Computed net spin moments per atom of crystals that contain ruthenium

The following table gives the net spin moments per atom of 15 crystals that contain ruthenium. The values are results of LDA calculations carried out in VASP 6.6.1. Geometries were taken from a prior relaxation with PBE. Unlike the other quantities, the mean atomic mass requires no calculation beyond the formula.

| crystal | structure | mean atomic mass (u) | net moment per atom (μB) |
|---|---|---|---|
| MnRuAs | P-62m | 76.98 | 1.301 |
| NbCr2RuN2 | P4mm | 54.33 | 0.000 |
| VRuO3 | R3c | 40.00 | 0.191 |
| SrCaRu2O6 | P4/mmm | 42.58 | 0.260 |
| NbCr2RuC2 | P4mm | 53.66 | 0.075 |
| MnRuO3 | R3c | 40.80 | 0.596 |
| RbLaRu2O6 | P4/mmm | 52.25 | 0.000 |
| VRuN2 | P4/mmm | 45.01 | 0.076 |
| La2AlRuO6 | P4/mmm | 50.19 | 0.000 |
| TiRuPb2O6 | Fm-3m | 65.93 | 0.000 |
| MgRuO3 | R3c | 34.67 | 0.000 |
| SrRuO3 | Imma | 47.34 | 0.288 |
| TiRuO4 | Cmmm | 35.49 | 0.144 |
| RuSnPb2O6 | P4/mmm | 73.02 | 0.104 |
| NbIr2RuO8 | Cmm2 | 58.87 | 0.000 |

Ordering the crystals by mean atomic mass does not bring the net spin moment per atom into any recognisable order.